**Computed distance to the site's neighbours and change in volume per atom for point defects in crystals that contain calcium**

The table lists distance to the site's neighbours and change in volume per atom for 11 point defects in crystals that contain calcium, all calculated with LDA in CP2K.

```
crystal     crystal structure                                             defect  mean distance to neighbours (Å)  change in volume (%)
Ca3BN3                 P4/mmm                         Si-doped, cell of 28 atoms                            1.792                  5.62
CaZn3O4                   R3m                                            6.25% F                            2.157                  1.86
CaGe2O5                   P-1                                              5% Se                            2.322                  4.91
Ca2SnP2Cl2                 Pm                                             25% Si                            2.471                  0.87
CaHgSO                 P6_3mc  12.5% F, +1.6% biaxial strain in the (0001) plane                            2.500                  0.84
Ca3GeO                  Pm-3m                          S-doped, cell of 40 atoms                            2.512                  4.39
Ca3Cu8                  Im-3m                                           6.25% Cd                            2.562                  3.35
CaCd2P2                 P-3m1                         As-doped, cell of 30 atoms                            2.799                  0.66
CaIn2Si2                 P4mm                                             25% Mg                            2.985                 -1.48
CaSi2                    R-3m                          Y-doped, cell of 36 atoms                            3.002                 -0.75
Ca3BiN                  Pm-3m                                           14.3% Sn                            3.365                 -0.12
```

With 5.62 %, Si-doped Ca3BN3 has the largest change in volume per atom in the table, while CaIn2Si2 with 25% Mg has the smallest, -1.48 %. In most cases, the distance to the site's neighbours is smaller where the change in volume per atom is larger. S-doped Ca3GeO runs against this: its change in volume per atom is larger than that of CaZn3O4 with 6.25% F (4.39 % against 1.86 %), yet its distance to the site's neighbours, 2.512 Å, is larger than the 2.157 Å of CaZn3O4 with 6.25% F.